Below are maximum atomic spin moment and maximum gap near the Fermi level of 14 point defects in crystals that contain oxygen. They come from LDA+U calculations run in SIESTA 5.4.2. The geometries used here were relaxed with r2SCAN first.

```
crystal    crystal structure                                      defect  max. spin moment of an atom (μB)  max. gap near the Fermi level (eV)
BaTiO3                  P4mm                                      25% Mg                             0.182                                 2.6
AgReO4                I4_1/a                Ag vacancy, cell of 23 atoms                             0.190                                 2.3
LiTaO3                   R3c                  Ni-doped, cell of 40 atoms                             0.262                                 1.5
ScInCu2O4              P-3m1                   N-doped, cell of 32 atoms                             0.264                                 0.6
ZrHf3O8                I-42m                  Cu-doped, cell of 24 atoms                             0.352                                 3.5
YNbO4                   P2/c                  Zr-doped, cell of 24 atoms                             0.533                                 3.2
BiVO4               I4_1/amd                                     12.5% W                             0.871                                 1.9
Zr2HfTiO8              I-42m                   V-doped, cell of 60 atoms                             1.117                                 2.0
TiNiO3                   R-3                  Ga-doped, cell of 40 atoms                             1.670                                 2.4
NiP2O6                  C2/c  Ni vacancy (site 2 of 2), cell of 35 atoms                             1.873                                 2.5
YCuO2                   R-3m                  Co-doped, cell of 28 atoms                             1.976                                 2.1
Ba2CoO4                 Pnma            O interstitial, cell of 29 atoms                             3.055                                 0.9
MnAl2O4               spinel                  Cu-doped, cell of 28 atoms                             4.463                                 3.0
MnRh2O4               spinel         Rh-on-Mn antisite, cell of 28 atoms                             4.523                                 0.2
```

The Rh-on-Mn antisite in MnRh2O4 has the largest maximum atomic spin moment in the table, at 4.523 μB. BaTiO3 with 25% Mg has the smallest, at 0.182 μB. The maximum gap near the Fermi level and the maximum atomic spin moment show no clear relation in this table.